This table covers 15 crystals of space group P4/mmm. For each crystal it gives the Debye temperature and c-axis product of resistivity and mean free path. The values come from calculations with r2SCAN, run in the unnamed plane-wave code.

| crystal | elastic Debye temperature (K) | c-axis product of resistivity and mean free path (×10⁻¹⁶ Ω m²) |
|---|---|---|
| VWSi4 | 693.22 | 30.58 |
| Cu2RuMo | 378.91 | 28.47 |
| Ta3Ru2W | 325.66 | 28.41 |
| Ti2TaRu3 | 430.22 | 20.38 |
| Al2RhIr | 451.47 | 20.10 |
| Al2NiRu | 572.08 | 17.97 |
| TaAl2Ru3 | 477.95 | 13.11 |
| Ta2IrW | 292.05 | 12.46 |
| AgAu | 183.85 | 10.25 |
| AgRu3 | 410.17 | 9.67 |
| NbW3 | 363.70 | 9.54 |
| TaAlCo2 | 447.83 | 9.09 |
| NbAlCo2 | 515.95 | 9.08 |
| Cu2AgRh | 292.36 | 8.00 |
| ZrVC2 | 799.50 | 7.46 |

No clear link between the Debye temperature and the c-axis product of resistivity and mean free path appears in this table. Consider the 3 crystals that contain silver. Their Debye temperature has a mean of 295.46 K. The other crystals have a mean Debye temperature of 479.05 K. In Debye temperature, Al2RhIr and TaAlCo2 hardly differ (451.47 K and 447.83 K). In c-axis product of resistivity and mean free path they differ clearly (20.10 ×10⁻¹⁶ Ω m² and 9.09 ×10⁻¹⁶ Ω m²).